### Computed basal-plane product of resistivity and mean free path, formation energy and volume per atom for crystals of space group P-6m2

For this table we took 7 crystals of space group P-6m2 and ran PBEsol calculations in VASP 6.6.1 to get their basal-plane product of resistivity and mean free path, formation energy and volume per atom.

| crystal | basal-plane product of resistivity and mean free path (×10⁻¹⁶ Ω m²) | formation energy (eV/atom) | volume per atom (Å³) |
|---|---|---|---|
| TiV2CN2 | 8.7 | −1.044 | 9.0 |
| InAu2Sb | 11.6 | −0.166 | 22.4 |
| InCu2Sb | 9.9 | −0.036 | 18.3 |
| PtRu3 | 5.0 | 0.002 | 13.8 |
| InAg2Sb | 11.2 | 0.005 | 22.4 |
| CoNi2Cu | 5.5 | 0.022 | 10.6 |
| CuRu5 | 5.0 | 0.091 | 13.1 |

On the whole, basal-plane product of resistivity and mean free path and volume per atom moved together here. Where the basal-plane product of resistivity and mean free path was larger, the volume per atom was mostly larger. An exception we marked was TiV2CN2. Its basal-plane product of resistivity and mean free path of 8.7 ×10⁻¹⁶ Ω m² was larger than the 5.0 ×10⁻¹⁶ Ω m² of PtRu3, but its volume per atom of 9.0 Å³ came out smaller than the 13.8 Å³ of PtRu3. In the series InCu2Sb 9.9 ×10⁻¹⁶ Ω m², InAg2Sb 11.2 ×10⁻¹⁶ Ω m², InAu2Sb 11.6 ×10⁻¹⁶ Ω m², where only one element changed down a group, the basal-plane product of resistivity and mean free path went up each time.